## Calculated longitudinal speed of sound, volume per atom and minimum optical phonon frequency of crystals of three elements

I ran SevenNet-0 calculations in SevenNet for 20 crystals of three elements, and the table gives the resulting longitudinal speed of sound, volume per atom and minimum optical phonon frequency.

```
crystal	structure	longitudinal speed of sound (km/s)	volume per atom (Å³)	min. optical phonon at Γ (cm⁻¹)
HfTi2N3	I4/mmm	7.344	10.4	106.19
ScNi2Ge2	I4/mmm	4.826	15.1	64.22
InCu4Ag	F-43m	4.095	14.4	64.52
Ge3Sn3N8	R-3m	6.429	12.0	117.42
MgHfO3	R-3	5.774	11.7	116.12
MoSiC2	P-4m2	6.683	11.6	160.45
Zr3MoN4	P-6m2	6.747	11.7	79.66
Sr2GeTe3	P-3m1	3.357	34.0	-81.72
ScTaCo2	P4/mmm	4.454	14.9	102.34
Hf2TiO6	Immm	6.212	10.4	-87.73
MgCuBi	half-Heusler	3.301	22.4	116.75
ScTaO4	P2_1/c	6.199	12.0	70.14
La5YO9	P3m1	4.757	16.2	42.61
NaCuHg	P-6m2	2.237	21.4	43.36
CaCuSe2	P4/mmm	3.654	23.2	29.14
CdGeN2	P2_1/c	5.242	14.5	61.33
Co2PdPt	C2/m	4.609	13.5	93.78
Ca3PF3	Pm-3m	6.566	21.7	-96.59
Fe2NiCu	R-3m	5.277	11.2	65.48
NbWC	P4/nmm	5.566	13.1	104.38
```

There is a general tendency for the longitudinal speed of sound to be lower in crystals whose volume per atom is larger, with some departures. An exception is Ca3PF3: its volume per atom (21.7 Å³) is larger than that of Co2PdPt (13.5 Å³), yet its longitudinal speed of sound (6.566 km/s) is higher than that of Co2PdPt (4.609 km/s). The same departure from the tendency appears for Ge3Sn3N8 and Fe2NiCu. Although Ge3Sn3N8 has the larger volume per atom of the two (12.0 Å³ versus 11.2 Å³), its longitudinal speed of sound is higher: 6.429 km/s against 5.277 km/s. The 3 crystals that contain hafnium have a mean volume per atom of 10.8 Å³, against 16.6 Å³ for the others. Any negative entry among the phonon frequencies represents an imaginary mode. Its presence means that this form of the structure is not stable.